The numbers below are calculated, not measured: band gaps for 6 crystals of space group R3m that contain nitrogen, obtained with PBE in SIESTA 5.4.2. Unlike the other columns, the mean atomic mass is simply worked out from the formula.

| crystal | mean atomic mass (u) | band gap (eV) |
|---|---|---|
| CdSiN2 | 42.13 | 0.000 |
| CdGeN2 | 53.26 | 0.000 |
| CdSnN2 | 64.78 | 0.000 |
| InAlN2 | 42.45 | 0.412 |
| MgSiN2 | 20.10 | 1.334 |
| YAlN2 | 35.98 | 1.833 |

On the whole, band gap and mean atomic mass move in opposite directions here. Where the band gap is larger, the mean atomic mass is usually lower. Compare InAlN2 with CdSiN2. Although InAlN2 has the larger band gap, 0.412 eV against 0.000 eV, its mean atomic mass of 42.45 u is higher than that of CdSiN2, 42.13 u. Among the 3 crystals that contain cadmium, the mean band gap is 0.000 eV. The remaining crystals give 1.193 eV.